For 17 films that contain tungsten, the work function and density of states near the Fermi level were calculated with r2SCAN+SOC using the unnamed plane-wave code, and the results are collected in the table. The geometries came from an earlier relaxation with PBEsol.

| crystal | crystal structure | film | work function (eV) | DOS within 0.2 eV of the Fermi level (states/eV per atom) |
|---|---|---|---|---|
| RuWO4(010) | – | 14 Å, O at the surface | 5.35 | 0.37 |
| WMo(010) | Cmmm | 8.9 Å | 4.79 | 0.74 |
| Ru2W2SeO7(010) | – | 14 Å, Se at the surface | 4.78 | 0.40 |
| TaWMo2(110) | Heusler | 6.7 Å | 4.73 | 0.94 |
| Ta2RuW(110) | P4/mmm | 11.2 Å | 4.73 | 0.66 |
| W3Si4Ge2(100) | C2/m | 17.9 Å | 4.72 | 0.24 |
| WSiC2(11-20) | P6_3mc | 7.7 Å | 4.66 | 0.41 |
| W6Mo(110) | C2/m | 4.3 Å | 4.64 | 0.87 |
| WSi2(001) | I4/mmm | 7.8 Å | 4.62 | 0.49 |
| W2Si3Ge(010) | Cmmm | 11.9 Å | 4.52 | 0.37 |
| VW2Si6(010) | C2/m | 4.5 Å | 4.50 | 0.59 |
| RuW(11-20) | R-3m | 5.5 Å | 4.41 | 1.05 |
| W3Si5Ge(100) | Fmm2 | 9.1 Å | 4.34 | 0.46 |
| TaWSi4(010) | Cmmm | 8.0 Å | 4.33 | 0.34 |
| W2C(001) | Pbcn | 7.8 Å | 3.98 | 0.54 |
| ZrWC2(11-20) | P-6m2 | 4.6 Å | 3.86 | 0.68 |
| TiW(100) | Cmmm | 4.7 Å | 3.61 | 1.02 |

The work function ranged from 3.61 eV for TiW(100) to 5.35 eV for RuWO4(010), so these two crystals had the smallest and the largest work function in the set. No clear connection between the work function and the density of states near the Fermi level was found in this set. For WMo(010) and Ru2W2SeO7(010), the work function was almost the same (4.79 eV and 4.78 eV), while the density of states near the Fermi level was clearly different (0.74 states/eV per atom and 0.40 states/eV per atom). Averaged over the 4 crystals that contain ruthenium, the work function was 4.82 eV. For the other crystals, the mean was 4.41 eV.